Net spin moments per atom across crystals that contain iron

For 6 crystals that contain iron, the table gives the net spin moments per atom as calculated with PBE in CP2K. The structures were relaxed beforehand with PBEsol, a different method. The mean atomic mass follows from the formula alone and was not calculated.

```
crystal,structure,net moment per atom (μB),mean atomic mass (u)
Fe6PbBi,P-6m2,1.9,94
AlFe2,cubic Laves,1.2,46
Ba3Fe2SeO5,P4/mmm,0.8,62
FeCoB2,Pmn2_1,0.3,34
HfFe2PbO6,R3,0.0,59
LaFePdGe2,F222,0.0,89
```

In this table, mean atomic mass and net spin moment per atom show no clear relation.